## Maximum atomic spin moment and outward shift of the neighbours across a set of point defects in crystals that contain oxygen

None of the values in this table are measured. The maximum atomic spin moment and outward shift of the neighbours of these 8 point defects in crystals that contain oxygen come from PBEsol calculations carried out in the unnamed code.

```
crystal    crystal structure                                      defect  max. spin moment of an atom (μB)  mean outward shift of neighbours (Å)
ZnAg2O4             I4_1/amd         Ag-on-Zn antisite, cell of 28 atoms                               0.2                                  0.16
Na2NiO2                 Immm                Ni vacancy, cell of 34 atoms                               0.3                                  0.28
MgIn2O4               spinel                Mg vacancy, cell of 27 atoms                               0.4                                  0.16
YNbGe2O8                 I-4  Ge vacancy (site 1 of 2), cell of 23 atoms                               0.6                                  0.11
ZrTi3O8                   P2  Ti vacancy (site 1 of 3), cell of 23 atoms                               0.6                                  0.18
Hf2SiSnO8              I-4m2                Sn vacancy, cell of 47 atoms                               0.7                                 -0.04
LiNiP2O7                  C2          Li-on-P antisite, cell of 33 atoms                               1.0                                  0.33
Nb2VWO8                 Cmm2  Nb vacancy (site 2 of 2), cell of 23 atoms                               1.1                                  0.15
```

If you look for a link between outward shift of the neighbours and maximum atomic spin moment in these data, you will not find a clear one. The maximum atomic spin moment runs from 0.2 μB for the Ag-on-Zn antisite in ZnAg2O4 up to 1.1 μB for the Nb vacancy in Nb2VWO8.